**Mean nearest-neighbour distance, elastic constant C11, Debye temperature and elastic constant C13 of crystals that contain yttrium**

Below are 9 crystals that contain yttrium with their mean nearest-neighbour distance, elastic constant C11, Debye temperature and elastic constant C13. We computed them with LDA, using CP2K.

```json
[
  {"crystal": "Y2InN3", "structure": "P-3m1", "mean nearest-neighbour distance (Å)": 2.371, "C11 (GPa)": 348.30, "elastic Debye temperature (K)": 534.31, "C13 (GPa)": 100.3},
  {"crystal": "YGaN2", "structure": "P3m1", "mean nearest-neighbour distance (Å)": 2.009, "C11 (GPa)": 200.40, "elastic Debye temperature (K)": 371.65, "C13 (GPa)": 114.6},
  {"crystal": "YInAg2S4", "structure": "I-4", "mean nearest-neighbour distance (Å)": 2.478, "C11 (GPa)": 70.10, "elastic Debye temperature (K)": 159.87, "C13 (GPa)": 64.0},
  {"crystal": "LaYS3", "structure": "P3m1", "mean nearest-neighbour distance (Å)": 2.742, "C11 (GPa)": 110.56, "elastic Debye temperature (K)": 247.43, "C13 (GPa)": 61.2},
  {"crystal": "YInN2", "structure": "R-3m", "mean nearest-neighbour distance (Å)": 2.357, "C11 (GPa)": 349.90, "elastic Debye temperature (K)": 496.24, "C13 (GPa)": 104.4},
  {"crystal": "YSc2GaN4", "structure": "I4/mmm", "mean nearest-neighbour distance (Å)": 2.160, "C11 (GPa)": 354.91, "elastic Debye temperature (K)": 704.15, "C13 (GPa)": 142.8},
  {"crystal": "Y2Se3", "structure": "P-3m1", "mean nearest-neighbour distance (Å)": 2.792, "C11 (GPa)": 84.73, "elastic Debye temperature (K)": 199.21, "C13 (GPa)": 58.8},
  {"crystal": "YSc2InN4", "structure": "I4/mmm", "mean nearest-neighbour distance (Å)": 2.285, "C11 (GPa)": 368.56, "elastic Debye temperature (K)": 665.92, "C13 (GPa)": 127.8},
  {"crystal": "YInAg2Se4", "structure": "I-4", "mean nearest-neighbour distance (Å)": 2.599, "C11 (GPa)": 62.31, "elastic Debye temperature (K)": 129.21, "C13 (GPa)": 55.6}
]
```

The elastic constant C11 is highest for YSc2InN4, with 368.56 GPa, and lowest for YInAg2Se4, with 62.31 GPa. The Debye temperature and the elastic constant C11 mostly go together: a higher Debye temperature usually means a higher elastic constant C11.

Not all crystals follow this. Y2InN3 has a higher Debye temperature than YInN2, 534.31 K against 496.24 K. Its elastic constant C11, 348.30 GPa, is still lower than the 349.90 GPa of YInN2. The mean elastic constant C11 is 324.41 GPa for the 5 crystals that contain nitrogen and 81.92 GPa for the rest.